This table covers 10 films with (100) faces. The columns give density of states near the Fermi level and work function, calculated with PBEsol using the unnamed plane-wave code.

```
crystal	crystal structure	film	DOS within 0.2 eV of the Fermi level (states/eV per atom)	work function (eV)
YMnAl(100)	P4/nmm	10.5 Å	0.988	3.7
Al3Ru4Mo(100)	I4/mmm	10.6 Å	0.692	4.9
TiAl2(100)	Cmmm	5.9 Å	0.706	4.2
TiNiSi(100)	Pnma	9.1 Å	0.645	4.8
Hf2Ti2Si6GeSn(100)	–	9 Å, Sn at the surface	0.550	4.1
ThBi2(100)	P4/nmm	11.3 Å	0.572	4.0
Ti3Ir3Se2O10(100)	–	10 Å, Se at the surface	0.631	5.8
ZrTa4C5(100)	C2/m	9.1 Å	0.424	4.5
TiTa2Si2(100)	P4/mbm	13.2 Å	0.619	4.4
In2Ag(100)	I4/mcm	13.6 Å	0.441	4.1
```

Of all entries, YMnAl(100) has the highest density of states near the Fermi level (0.988 states/eV per atom). ZrTa4C5(100) has the lowest (0.424 states/eV per atom). In these data, the density of states near the Fermi level does not follow the work function in any clear way. The mean density of states near the Fermi level is 0.795 states/eV per atom among the 3 crystals that contain aluminium. It is 0.555 states/eV per atom among the others.